The table lists the maximum zone-centre phonon frequency without LO shift, Poisson's ratio, transverse speed of sound and longitudinal speed of sound of 8 crystals that contain tin, calculated with AM05 in VASP 6.6.1.

```
crystal     structure  max. phonon at Γ, no LO shift (cm⁻¹)  Poisson's ratio  transverse speed of sound (km/s)  longitudinal speed of sound (km/s)
Mg2Sn    antifluorite                                   216           0.2428                             2.729                                 4.7
SnS         rock salt                                    38           0.2647                             2.524                                 4.5
ThNiSn   half-Heusler                                   156           0.2906                             2.305                                 4.2
La3SnO          Pm-3m                                   360           0.2798                             2.308                                 4.2
GeSn      zinc blende                                   228           0.2459                             2.379                                 4.1
ThPdSn   half-Heusler                                   140           0.3170                             2.118                                 4.1
SnSe        rock salt                                    35           0.2526                             2.277                                 4.0
ThPtSn   half-Heusler                                   144           0.3284                             1.977                                 3.9
```

Among the listed crystals, the Poisson's ratio of ThPtSn is highest and that of Mg2Sn is lowest, with 0.3284 and 0.2428 respectively. In general, a higher transverse speed of sound goes with a lower Poisson's ratio in this table, although the relation does not hold for every pair.

Against this tendency, the Poisson's ratio of La3SnO (0.2798) is higher than that of SnSe (0.2526), even though the transverse speed of sound of La3SnO (2.308 km/s) is higher than that of SnSe (2.277 km/s). When one element is exchanged for the next heavier member of its group, as in ThNiSn 0.2906, ThPdSn 0.3170, ThPtSn 0.3284, the Poisson's ratio rises each time. The 3 crystals that contain thorium have a mean Poisson's ratio of 0.3120, the remaining ones a mean of 0.2572.